Mean nearest-neighbour distance, Debye temperature and longitudinal speed of sound computed for a set of crystals of space group Pmma

Below are the calculated mean nearest-neighbour distance, Debye temperature and longitudinal speed of sound of 16 crystals of space group Pmma. The calculations used PBEsol as implemented in the unnamed plane-wave code.

\begin{tabular}{lrrr}
\hline
crystal & mean nearest-neighbour distance (Å) & elastic Debye temperature (K) & longitudinal speed of sound (km/s) \\
\hline
VCrB4 & 1.891 & 1058 & 10.270 \\
VWB4 & 1.927 & 740 & 7.833 \\
TaVB4 & 1.936 & 815 & 8.230 \\
SrCaGe2O6 & 2.032 & 701 & 7.867 \\
TaMoN2 & 2.170 & 594 & 7.033 \\
TaNbN2 & 2.192 & 649 & 7.351 \\
TaNbC2 & 2.221 & 558 & 6.895 \\
AlCuPd2 & 2.563 & 371 & 5.333 \\
CoW & 2.570 & 376 & 5.346 \\
ZrTaV4 & 2.623 & 222 & 4.874 \\
Li2ZnAl & 2.626 & 501 & 5.915 \\
RuW & 2.673 & 344 & 5.334 \\
TaNbPd2 & 2.684 & 273 & 4.796 \\
IrW & 2.712 & 420 & 5.481 \\
In3Ru2Pb & 2.748 & 277 & 4.260 \\
SrCa & 3.975 & 177 & 3.363 \\
\hline
\end{tabular}

The longitudinal speed of sound ranges from 3.363 km/s for SrCa to 10.270 km/s for VCrB4. There is a general tendency for a higher longitudinal speed of sound to go with a higher Debye temperature.

A departure from this pattern is seen for ZrTaV4 and In3Ru2Pb. Their longitudinal speeds of sound are 4.874 km/s and 4.260 km/s, so ZrTaV4 has the higher longitudinal speed of sound, but the Debye temperatures are 222 K and 277 K, so the Debye temperature of ZrTaV4 is lower. Separating the table into crystals that contain boron and those that do not gives mean longitudinal speeds of sound of 8.778 km/s for the 3 in the first group and 5.681 km/s for the rest.